### Films with (110) faces: electron affinity and maximum atomic spin moment

Each of the 6 films with (110) faces in the table was calculated with PBE in VASP 6.6.1, and the table gives the resulting electron affinity and maximum atomic spin moment.

| crystal | crystal structure | film | electron affinity (eV) | max. spin moment of an atom (μB) |
|---|---|---|---|---|
| Cu2P2O7(110) | C2/m | 10.4 Å | 6.6 | 0.642 |
| VCrO4(110) | Cmcm | 4.6 Å | 6.2 | 2.697 |
| NbCrO4(110) | I4_1md | 9.4 Å | 5.2 | 2.749 |
| V2Mn2O7(110) | C2/m | 10.2 Å | 4.8 | 4.345 |
| HfVO4(110) | I4_1md | 7.1 Å | 4.7 | 1.594 |
| GdVO4(110) | I4_1/amd | 5.1 Å | 4.5 | 6.768 |

The largest maximum atomic spin moment in the table belongs to GdVO4(110) (6.768 μB), the smallest to Cu2P2O7(110) (0.642 μB). On the whole, electron affinity and maximum atomic spin moment move in opposite directions here: where the electron affinity is larger, the maximum atomic spin moment is mostly smaller. The tendency does not hold for NbCrO4(110) and HfVO4(110). Although the electron affinity of NbCrO4(110) is larger (5.2 eV compared with 4.7 eV), its maximum atomic spin moment of 2.749 μB is larger than the 1.594 μB of HfVO4(110).